Calculated Debye temperature, Young's modulus and elastic constant C12 for crystals that contain oxygen

The Debye temperature, Young's modulus and elastic constant C12 shown here were calculated for 16 crystals that contain oxygen with MACE at the MACE-MPA-0 level.

<table>
<tr><th>crystal</th><th>structure</th><th>elastic Debye temperature (K)</th><th>Young's modulus (GPa)</th><th>C12 (GPa)</th></tr>
<tr><td>Zr2FeCuO6</td><td>R3</td><td>439</td><td>134</td><td>154.1</td></tr>
<tr><td>ScTaO4</td><td>I-4m2</td><td>430</td><td>150</td><td>103.9</td></tr>
<tr><td>ScTaGe2O8</td><td>I-4</td><td>525</td><td>209</td><td>155.0</td></tr>
<tr><td>CdGeO3</td><td>R-3c</td><td>499</td><td>206</td><td>152.8</td></tr>
<tr><td>LaCr2BO6</td><td>R32</td><td>461</td><td>134</td><td>145.7</td></tr>
<tr><td>LaSc2BiO6</td><td>P-3m1</td><td>407</td><td>141</td><td>109.3</td></tr>
<tr><td>BaNbAsO6</td><td>P312</td><td>378</td><td>100</td><td>95.0</td></tr>
<tr><td>AlInO3</td><td>cubic perovskite</td><td>539</td><td>195</td><td>99.8</td></tr>
<tr><td>La2YO2</td><td>I4/mmm</td><td>218</td><td>47</td><td>8.6</td></tr>
<tr><td>Mg4SiGeO8</td><td>F-43m</td><td>785</td><td>250</td><td>100.8</td></tr>
<tr><td>SrMgO2</td><td>P4/mmm</td><td>557</td><td>171</td><td>54.5</td></tr>
<tr><td>CsNbO3</td><td>cubic perovskite</td><td>542</td><td>249</td><td>93.4</td></tr>
<tr><td>AlIn3Cd2O8</td><td>R-3m</td><td>391</td><td>132</td><td>106.2</td></tr>
<tr><td>HfMn2SnO6</td><td>R3</td><td>458</td><td>179</td><td>145.5</td></tr>
<tr><td>BaSnSeO2</td><td>P4/mmm</td><td>324</td><td>107</td><td>76.9</td></tr>
<tr><td>RbLiSO4</td><td>P6_3</td><td>338</td><td>47</td><td>26.0</td></tr>
</table>

In general, the Debye temperature increases with the Young's modulus, though not in every case. The trend does not always hold. ScTaGe2O8 has a higher Young's modulus than SrMgO2 (209 GPa against 171 GPa), yet its Debye temperature is lower: 525 K compared with 557 K. A further case is ScTaO4 against LaCr2BO6. Although ScTaO4 has the higher Young's modulus (150 GPa versus 134 GPa), its Debye temperature is lower, at 430 K compared with 461 K for LaCr2BO6.